Band gap and ionisation energy of films with (11-20) faces

For 7 films with (11-20) faces, the band gap and ionisation energy were calculated with WC, using SIESTA, and the results are collected in the following table. Structural relaxation was carried out beforehand, with PBEsol.

```
crystal,crystal structure,film,band gap (eV),ionisation energy (eV)
AlGa4AsP4(11-20),R3m,5.8 Å,0.32,5.3
VGaC2(11-20),P6_3mc,4.9 Å,0.35,4.3
Sc3InN4(11-20),R-3m,6.4 Å,0.94,3.7
GaInN2(11-20),P3m1,6.7 Å,1.02,5.5
Tl3AsSe3(11-20),R3m,4.9 Å,1.73,4.4
MgCdTe2(11-20),P3m1,4.6 Å,2.92,5.8
LiTaO3(11-20),R3c,5.1 Å,3.84,6.2
```

The ionisation energy is highest for LiTaO3(11-20), at 6.2 eV, and lowest for Sc3InN4(11-20), at 3.7 eV. On the whole, the crystals with the higher ionisation energy are also those with the larger band gap. Compare AlGa4AsP4(11-20) with Sc3InN4(11-20). The ionisation energy is higher for AlGa4AsP4(11-20) (5.3 eV, against 3.7 eV), while the band gap of AlGa4AsP4(11-20) is smaller (0.32 eV, against 0.94 eV).